Point defects in crystals that contain silicon: calculated distance to the site's neighbours and change in volume per atom

The table lists distance to the site's neighbours and change in volume per atom for 14 point defects in crystals that contain silicon. All values were calculated with CHGNet 0.3.0 in the chgnet package.

```
crystal     crystal structure                                             defect  mean distance to neighbours (Å)  change in volume (%)
Ti3TaSi3Ge               Pmm2  8.33% Zr, −1.2% biaxial strain in the (001) plane                            2.885                  0.97
Si4Ge5Sn                   Cm                         Al-doped, cell of 30 atoms                            2.508                  0.43
Si7Ge3                    R3m                         Ga-doped, cell of 30 atoms                            2.501                  0.54
Si3GeO8                  C2/m                                           11.1% Al                            1.888                  1.08
K2Si2Pb2O7                P-3                          N-doped, cell of 26 atoms                            1.711                  0.25
Co4Si3Ge                   R3                                             25% Pt                            2.668                  9.12
MoSiGe                   I4mm                                             20% Cu                            2.650                 -1.40
TiSi2                    Cmcm                                             25% Hf                            2.760                  4.54
PdPtSi2                P2_1/m                                             25% Ag                            2.749                  0.54
Si5GePb2                 Cmm2                                             25% Al                            2.501                 -4.03
WSi2                   I4/mmm                         Ru-doped, cell of 48 atoms                            2.607                  0.00
Hf2SiGeO8                 I-4                         Sb-doped, cell of 60 atoms                            1.917                  1.83
ZrHfSi2O8               I-4m2                                           16.7% Sb                            1.872                  3.65
SiC                  wurtzite                                            4.17% P                            1.839                 -0.14
```

The change in volume per atom and the distance to the site's neighbours show no clear relation in this table. The largest change in volume per atom belongs to Co4Si3Ge with 25% Pt. The smallest belongs to Si5GePb2 with 25% Al.